None of the values in this table are measured. The distance to the site's neighbours and substitution energy of these 11 point defects in crystals that contain sulfur come from PET-OMAD-S calculations carried out in UPET.

\begin{tabular}{lrrrr}
\hline
crystal & crystal structure & defect & mean distance to neighbours (Å) & substitution energy (eV) \\
\hline
MoCS & Cmc2\_1 & P-doped, cell of 36 atoms & 1.75 & -0.579 \\
SnPb2S3 & P2\_1/m & Al-doped, cell of 24 atoms & 2.49 & -0.504 \\
Cu3TeS3Cl & R3m & Br-doped, cell of 32 atoms & 2.54 & 0.316 \\
SnSeS & I4\_1md & In-doped, cell of 24 atoms & 2.69 & 0.394 \\
TaS2 & – & Se-doped, sheet, cell of 36 atoms & 2.59 & 0.422 \\
SnPbSeS & R3m & Bi-doped, cell of 28 atoms & 2.90 & 0.576 \\
Mg2GaAgS4 & Pmn2\_1 & Au-doped, cell of 32 atoms & 2.49 & 0.599 \\
Mg2Zn2TeS3 & Amm2 & Ga-doped, cell of 32 atoms & 2.41 & 0.902 \\
CuInS2 & I-42d & Ge-doped, cell of 32 atoms & 2.61 & 1.772 \\
CdCu2SnS4 & I-42m & N-doped, cell of 32 atoms & 2.03 & 2.089 \\
CdS & zinc blende & N-doped, cell of 32 atoms & 2.15 & 3.295 \\
\hline
\end{tabular}

The highest substitution energy in the table belongs to N-doped CdS, at 3.295 eV, and the lowest to P-doped MoCS, at −0.579 eV. For this set of crystals, substitution energy and distance to the site's neighbours appear to be unrelated.

The defect energies assume neutral defects and atoms exchanged with the pure elements.